Crystals of space group Pna2_1: calculated minimum direct gaps

Using HSE06 as implemented in VASP 6.6.1, we computed the minimum direct gaps of 6 crystals of space group Pna2_1. The table below summarizes these values. The mean atomic mass is included for reference and is obtained from the formula alone, not from the calculations.

\begin{tabular}{lrr}
\hline
crystal & minimum direct gap (eV) & mean atomic mass (u) \\
\hline
CdP2 & 2.5 & 58 \\
CdGeN2 & 2.3 & 53 \\
InAlN2 & 2.8 & 42 \\
ZnP2 & 2.6 & 42 \\
CdSiN2 & 3.4 & 42 \\
ZnSiN2 & 5.2 & 30 \\
\hline
\end{tabular}

The minimum direct gap and the mean atomic mass largely run against each other, so a larger minimum direct gap mostly comes with a lower mean atomic mass. An exception is CdP2: its minimum direct gap is larger than that of CdGeN2 (2.5 eV against 2.3 eV), yet its mean atomic mass is higher (58 u against 53 u). The minimum direct gap ranges from 2.3 eV for CdGeN2 up to 5.2 eV for ZnSiN2.